### Calculated densities of states near the Fermi level of crystals of three elements

This page collects calculated densities of states near the Fermi level for 9 crystals of three elements. The calculations used PBEsol+D3 as implemented in GPAW 26.7.0. All calculations start from structures relaxed with PBEsol. The column for mean atomic mass is taken from the formula of each crystal rather than calculated.

```
crystal,structure,DOS within 0.2 eV of the Fermi level (states/eV per atom),mean atomic mass (u)
LiB2C4,Amm2,0.22,11
CaCuBi,half-Heusler,0.07,104
Hg2TeS,R3m,0.08,140
AgAu2Sn2,I4_1/amd,0.35,148
AlCu6Pb,Pmm2,0.30,77
AlCu6Sn,Pmm2,0.28,66
BSb3As4,Amm2,0.32,84
InAgO,Cmme,0.11,80
InB3P4,P-4m2,0.10,34
```

The density of states near the Fermi level varies without a clear pattern when the crystals are ordered by mean atomic mass. At the two ends of the density of states near the Fermi level range are AgAu2Sn2, with 0.35 states/eV per atom, and CaCuBi, with 0.07 states/eV per atom.